Density, minimum direct gap and mean nearest-neighbour distance of crystals that contain hafnium

For this table we took 12 crystals that contain hafnium and ran PBEsol calculations in ABINIT 10.8.3 to get their density, minimum direct gap and mean nearest-neighbour distance. The mean atomic mass was simply worked out from each formula and was not part of the calculated results.

```
crystal	structure	mean atomic mass (u)	density (g/cm³)	minimum direct gap (eV)	mean nearest-neighbour distance (Å)
HfSi5N8	F-43m	30.8	5.601	3.4	1.8576
ZrHfGe2O8	P2	45.2	6.161	3.6	1.9128
Ba3Zr2HfO9	P4/mmm	61.1	6.991	3.4	2.2545
HfPtGe	half-Heusler	148.7	13.020	1.3	2.6439
RbHf2AlO6	P4/mmm	56.5	6.643	2.5	2.0214
Ba2HfTiO6	Amm2	59.7	7.278	3.1	2.1190
HfTi2O6	C2	41.1	3.291	4.0	1.8174
Sr2HfPbO6	P4/mmm	65.7	7.588	1.2	2.2267
HfO2	Pbcn	70.2	9.703	4.8	2.0242
HfTiO4	P2_12_12	48.4	7.223	2.7	1.9524
BaSrHf2O6	P4/mmm	67.8	8.005	3.7	2.2328
HfZnO3	R3c	58.4	8.522	3.6	1.9943
```

For mean nearest-neighbour distance, the range ran from 1.8174 Å for HfTi2O6 up to 2.6439 Å for HfPtGe. We saw mean nearest-neighbour distance follow mean atomic mass in the main, so that a higher mean atomic mass usually went with a larger mean nearest-neighbour distance. An exception we marked was HfO2. Its mean atomic mass of 70.2 u was higher than the 61.1 u of Ba3Zr2HfO9, but its mean nearest-neighbour distance of 2.0242 Å came out smaller than the 2.2545 Å of Ba3Zr2HfO9. The calculations said nothing about whether all of these crystals can be made. A few of them exist only on paper.